Calculated distance to the site's neighbours and change in volume per atom of point defects in crystals that contain silicon

Listed below are 16 point defects in crystals that contain silicon with their distance to the site's neighbours and change in volume per atom, all calculated with PET-MAD-S 1.6 using UPET 0.3.1.

| crystal | crystal structure | defect | mean distance to neighbours (Å) | change in volume (%) |
|---|---|---|---|---|
| Si3Ge4C | Pm | 25% Sb | 2.5900 | 7.3 |
| Si5SnC6 | P3m1 | P-doped, cell of 36 atoms | 2.1883 | 2.8 |
| NiSi | Pmmn | 25% Zn, +0.75% biaxial strain in the (001) plane | 2.5372 | 2.7 |
| SrAuSi3 | I4mm | In-doped, cell of 25 atoms | 2.6937 | 2.6 |
| Pd2PtIrSi4 | Pm | 12.5% Cd | 2.7594 | 1.7 |
| HfNbSi2O8 | I-4m2 | Ge-doped, cell of 36 atoms | 1.7247 | 1.3 |
| Si2C | C2/m | 6.25% As | 2.0702 | 1.2 |
| ZnSiAs2 | R3m | Ag-doped, cell of 28 atoms | 2.4901 | 0.9 |
| SiSn | Imm2 | 16.7% Ge, −1.2% biaxial strain in the (001) plane | 2.6264 | 0.6 |
| TiSi | Cmmm | Nb-doped, cell of 32 atoms | 2.7850 | 0.5 |
| Si3Ge3N8 | Pm | 6.25% O | 1.8454 | 0.2 |
| ZnSiSb2 | P3m1 | 11.1% Ga | 2.6997 | 0.0 |
| Pt4Si3Ge | Pm | 16.7% Zn | 2.6846 | 0.0 |
| YNbSi4 | Amm2 | Ta-doped, cell of 30 atoms | 2.7218 | -0.2 |
| NiPdSi | Amm2 | Cu-doped, cell of 27 atoms | 2.4831 | -0.9 |
| Si2GeSn | Pmm2 | 25% B, +1.5% biaxial strain in the (001) plane | 2.1688 | -5.0 |

Sorting by the distance to the site's neighbours gives no clear order in the change in volume per atom. Among these crystals, the distance to the site's neighbours is largest for Nb-doped TiSi (2.7850 Å) and smallest for Ge-doped HfNbSi2O8 (1.7247 Å).